Each of the 9 elemental crystals in this table has its density of states near the Fermi level, linear thermal expansion coefficient at 300 K, Fermi velocity and longitudinal speed of sound given, calculated with PBEsol in Quantum ESPRESSO 7.5.

| crystal | DOS within 0.2 eV of the Fermi level (states/eV per atom) | linear thermal expansion at 300 K (×10⁻⁶/K) | mean Fermi velocity (×10⁵ m/s) | longitudinal speed of sound (km/s) |
|---|---|---|---|---|
| Ag (fcc) | 0.263 | 16.5 | 14.187 | 3.933 |
| Au (fcc) | 0.282 | 14.2 | 13.423 | 3.310 |
| Si (I4_1/amd) | 0.357 | 11.8 | 12.522 | 7.702 |
| Ge (P6_3/mmc) | 0.454 | 5.7 | 12.492 | 4.904 |
| Os (hcp) | 0.572 | 4.7 | 7.991 | 5.974 |
| Cr (bcc) | 0.680 | 6.2 | 5.373 | 7.715 |
| Hf (fcc) | 1.426 | 7.4 | 4.767 | 3.562 |
| Zr (P6/mmm) | 0.965 | 7.0 | 3.379 | 4.883 |
| Sr (hcp) | 1.371 | 21.9 | 2.452 | 2.740 |

Crystals with a higher longitudinal speed of sound mostly have a smaller linear thermal expansion coefficient at 300 K. Ge and Si are one counterexample. The longitudinal speed of sound of Si (7.702 km/s) is higher than that of Ge (4.904 km/s), but the linear thermal expansion coefficient at 300 K of Si (11.8 ×10⁻⁶/K) is larger than that of Ge (5.7 ×10⁻⁶/K). The linear thermal expansion coefficient at 300 K ranges from 4.7 ×10⁻⁶/K for Os up to 21.9 ×10⁻⁶/K for Sr.